## Crystals that contain silver compared by density and mean nearest-neighbour distance

The table lists the density and mean nearest-neighbour distance of 10 crystals that contain silver, calculated with PBEsol in VASP 6.6.1.

```
crystal       structure  density (g/cm³)  mean nearest-neighbour distance (Å)
Ta3Ag              P2/m            15.53                                 2.73
Ag3Au3Pb2           R3m            14.16                                 2.92
In2Ag2Au           I4mm            11.01                                 2.86
In5Ag3Au2Bi2         Cm            10.22                                 2.83
MgZnAgSb          F-43m             6.67                                 2.96
GaAgTe2            Ima2             5.95                                 2.64
CuAg2AsSe4         Fmm2             5.86                                 2.44
AgNbO3             C2/m             5.80                                 1.94
Ga2Ag2SeS3         Fmm2             5.09                                 2.36
InAgS2           Pna2_1             4.99                                 2.48
```

The lowest density belongs to InAgS2 (4.99 g/cm³), the highest density to Ta3Ag (15.53 g/cm³). The mean nearest-neighbour distance and the density tend to rise together: a larger mean nearest-neighbour distance usually comes with a higher density. Compare MgZnAgSb with Ta3Ag: the mean nearest-neighbour distance is 2.96 Å for MgZnAgSb and 2.73 Å for Ta3Ag, while the density is 6.67 g/cm³ and 15.53 g/cm³. So the crystal with the larger mean nearest-neighbour distance here has the lower density. InAgS2 and AgNbO3 also break the tendency: InAgS2 has the larger mean nearest-neighbour distance, 2.48 Å against 1.94 Å, but its density of 4.99 g/cm³ is lower than the 5.80 g/cm³ of AgNbO3.